Crystals that contain arsenic compared by density and band gap

This table holds density and band gap for 13 crystals that contain arsenic. The values come from WC calculations run in ABINIT 10.8.3.

| crystal | structure | density (g/cm³) | band gap (eV) |
|---|---|---|---|
| HfIrAs | half-Heusler | 13.2 | 0.00 |
| TaAs | I4_1md | 12.4 | 0.00 |
| ZrIrAs | half-Heusler | 10.5 | 0.36 |
| TiIrAs | half-Heusler | 10.3 | 0.77 |
| YAs | rock salt | 5.7 | 0.00 |
| AlGa2As2P | P3m1 | 4.4 | 0.96 |
| Ca3BiAs | Pm-3m | 4.1 | 0.00 |
| MgBe2As2 | P-3m1 | 4.1 | 0.39 |
| Al2SbAs | P3m1 | 4.0 | 0.28 |
| AlAs | zinc blende | 3.7 | 1.33 |
| B6As | R-3m | 3.6 | 2.63 |
| Li6SbAs | P4/nmm | 3.1 | 0.91 |
| Li3As | Fm-3m | 2.8 | 1.18 |

- In most pairs, the crystal with the higher density has the smaller band gap.
- An exception appears with ZrIrAs (density 10.5 g/cm³, band gap 0.36 eV) and Ca3BiAs (density 4.1 g/cm³, band gap 0.00 eV): the crystal with the higher density, ZrIrAs, has the larger band gap.
- Averaged over the 3 crystals that contain iridium, the density is 11.3 g/cm³, against 4.8 g/cm³ for the rest.
- The density grows steadily along TiIrAs 10.3 g/cm³, ZrIrAs 10.5 g/cm³, HfIrAs 13.2 g/cm³, where a single element is replaced by the next one down its group.
- For the density, the two ends of the table are Li3As at 2.8 g/cm³ and HfIrAs at 13.2 g/cm³.